### Aluminium-doped crystals: density of states near the Fermi level, distance to the site's neighbours and change in volume per atom

For 16 aluminium-doped crystals, the table gives the density of states near the Fermi level, distance to the site's neighbours and change in volume per atom that Quantum ESPRESSO 7.5 yields at the PBEsol level.

```
crystal   crystal structure                      defect  DOS within 0.4 eV of the Fermi level (states/eV per atom)  mean distance to neighbours (Å)  change in volume (%)
YSc5N6                P-3m1  Al-doped, cell of 36 atoms                                                        0.0                            2.182                 -1.16
CdO               rock salt  Al-doped, cell of 32 atoms                                                        0.0                            2.002                 -1.61
LaB6                  Pm-3m  Al-doped, cell of 28 atoms                                                        0.1                            1.998                  5.59
Cd                      hcp  Al-doped, cell of 36 atoms                                                        0.2                            3.090                 -0.01
NbSiAs               P4/nmm  Al-doped, cell of 24 atoms                                                        0.2                            2.584                  0.76
Co3NiSi8              Pm-3m  Al-doped, cell of 24 atoms                                                        0.2                            2.487                  4.29
ZnCu                   R-3m  Al-doped, cell of 32 atoms                                                        0.3                            2.600                  0.27
TiSi2                  Cmcm  Al-doped, cell of 30 atoms                                                        0.3                            2.745                  0.53
WSiC2                P6_3mc  Al-doped, cell of 32 atoms                                                        0.4                            2.021                  1.18
Nb2InC             P6_3/mmc  Al-doped, cell of 32 atoms                                                        0.4                            3.062                 -0.86
MnBe2Co             Heusler  Al-doped, cell of 32 atoms                                                        0.4                            2.392                  1.86
IrRuO4              P-42_1m  Al-doped, cell of 24 atoms                                                        0.5                            1.913                 -1.42
Ba3LiN             P6_3/mmc  Al-doped, cell of 30 atoms                                                        0.8                            4.015                 -3.17
LaZn              CsCl type  Al-doped, cell of 32 atoms                                                        0.9                            3.219                  0.40
NiRuMo6                Pm-3  Al-doped, cell of 32 atoms                                                        1.1                            2.752                  0.61
FeCo                   R-3m  Al-doped, cell of 32 atoms                                                        1.2                            2.504                  0.09
```

Sorting by the change in volume per atom leaves the distance to the site's neighbours without any clear pattern. The mean change in volume per atom reaches 2.08 % among the 3 crystals that contain cobalt and 0.09 % among the rest.